# Computed formation energy and mean nearest-neighbour distance of crystals of three elements

The formation energy and mean nearest-neighbour distance of 13 crystals of three elements were calculated with MACE-MPA-0 in MACE 0.3.16 and are listed below. Mean atomic mass: taken from the formula, not from the calculations.

```json
[
  {"crystal": "NaHO (Pbcm)", "formation energy (eV/atom)": -1.44, "mean nearest-neighbour distance (Å)": 1.45, "mean atomic mass (u)": 13.3},
  {"crystal": "Sc5Ga3O12 (R3)", "formation energy (eV/atom)": -3.01, "mean nearest-neighbour distance (Å)": 2.00, "mean atomic mass (u)": 31.3},
  {"crystal": "ZrSiO4 (P4/mmm)", "formation energy (eV/atom)": -2.46, "mean nearest-neighbour distance (Å)": 2.07, "mean atomic mass (u)": 30.6},
  {"crystal": "GaIn3O6 (R-3)", "formation energy (eV/atom)": -1.76, "mean nearest-neighbour distance (Å)": 2.08, "mean atomic mass (u)": 51.0},
  {"crystal": "LaGaO3 (cubic perovskite)", "formation energy (eV/atom)": -2.78, "mean nearest-neighbour distance (Å)": 2.12, "mean atomic mass (u)": 51.3},
  {"crystal": "Sc3Ga2N5 (Immm)", "formation energy (eV/atom)": -1.18, "mean nearest-neighbour distance (Å)": 2.16, "mean atomic mass (u)": 34.4},
  {"crystal": "Zr3TiN4 (Pm-3m)", "formation energy (eV/atom)": -1.70, "mean nearest-neighbour distance (Å)": 2.27, "mean atomic mass (u)": 47.2},
  {"crystal": "ScCuS2 (P3m1)", "formation energy (eV/atom)": -1.29, "mean nearest-neighbour distance (Å)": 2.36, "mean atomic mass (u)": 43.2},
  {"crystal": "Al4NiCu3 (Im-3m)", "formation energy (eV/atom)": -0.29, "mean nearest-neighbour distance (Å)": 2.55, "mean atomic mass (u)": 44.7},
  {"crystal": "CrAlRu2 (Heusler)", "formation energy (eV/atom)": -0.37, "mean nearest-neighbour distance (Å)": 2.60, "mean atomic mass (u)": 70.3},
  {"crystal": "Sc2AlP3 (P-6m2)", "formation energy (eV/atom)": -0.98, "mean nearest-neighbour distance (Å)": 2.61, "mean atomic mass (u)": 35.0},
  {"crystal": "In4SbAs3 (I-42m)", "formation energy (eV/atom)": -0.20, "mean nearest-neighbour distance (Å)": 2.71, "mean atomic mass (u)": 100.7},
  {"crystal": "Mg14AlSb (P-6m2)", "formation energy (eV/atom)": -0.02, "mean nearest-neighbour distance (Å)": 3.13, "mean atomic mass (u)": 30.6}
]
```

The largest mean nearest-neighbour distance belongs to Mg14AlSb, at 3.13 Å. The smallest belongs to NaHO, at 1.45 Å. In most cases, the crystal with the higher formation energy also has the larger mean nearest-neighbour distance. This does not hold for NaHO and LaGaO3. The formation energy of NaHO, -1.44 eV/atom, exceeds the -2.78 eV/atom of LaGaO3, but the mean nearest-neighbour distance of NaHO is smaller: 1.45 Å against 2.12 Å.